Table of minimum direct gaps for crystals that contain arsenic

The table below lists the minimum direct gaps of 16 crystals that contain arsenic, calculated with PBEsol in Quantum ESPRESSO. Structural relaxation had been performed separately, with PBE, before the values reported here were computed. The mean atomic mass in the table is not a calculated result but follows directly from the chemical formula.

| crystal | structure | minimum direct gap (eV) | mean atomic mass (u) |
|---|---|---|---|
| AlGaSbAs | R3m | 0.20 | 73.3 |
| AlGa5As6 | P3m1 | 0.26 | 68.8 |
| AlInAs2 | R3m | 0.27 | 72.9 |
| AlGa4As5 | R3m | 0.29 | 68.0 |
| Al2In4As3P3 | P3m1 | 0.31 | 69.2 |
| Ga3As2P | P3m1 | 0.45 | 65.0 |
| Al2GaAs3 | P3m1 | 0.85 | 58.1 |
| Al3Ga4As4P3 | R3m | 0.89 | 53.7 |
| CsBa2AsCl2 | P-6m2 | 0.98 | 92.2 |
| K2CuAs | Cmcm | 1.07 | 54.2 |
| Al6GaAs6P | Imm2 | 1.32 | 50.9 |
| B3SbAsP | P3m1 | 1.39 | 43.3 |
| AlAs | wurtzite | 1.59 | 51.0 |
| Al2AsP | R3m | 2.01 | 40.0 |
| Mg2As2O7 | C2/m | 3.20 | 28.2 |
| SrAs2H4O8 | P-1 | 3.87 | 24.6 |

The mean atomic mass and the minimum direct gap show a broad tendency to run in opposite directions. Crystals with a higher mean atomic mass mostly have a smaller minimum direct gap. A counterexample is provided by CsBa2AsCl2 and AlGa4As5. The former has the higher mean atomic mass, 92.2 u as opposed to 68.0 u, but the larger minimum direct gap, 0.98 eV as opposed to 0.29 eV.

It should be kept in mind that not every crystal considered here is known to be synthesisable. Some exist only as calculated structures.